We calculated mean nearest-neighbour distance and density for 10 crystals of two elements. The method was revPBE+D3, and the program was GPAW 26.7.0.

```
crystal            mean nearest-neighbour distance (Å)  density (g/cm³)
InN (wurtzite)                                   2.168             6.80
GaN (wurtzite)                                   1.979             5.82
ZnTe (wurtzite)                                  2.633             5.69
InAs (wurtzite)                                  2.649             5.49
BAs (wurtzite)                                   2.071             5.17
In2S3 (R-3c)                                     2.559             4.83
AlN (wurtzite)                                   1.896             3.23
BP (zinc blende)                                 1.963             2.98
AlP (zinc blende)                                2.371             2.34
KNa (CsCl type)                                  4.154             0.93
```

No clear pattern links the mean nearest-neighbour distance to the density in this set.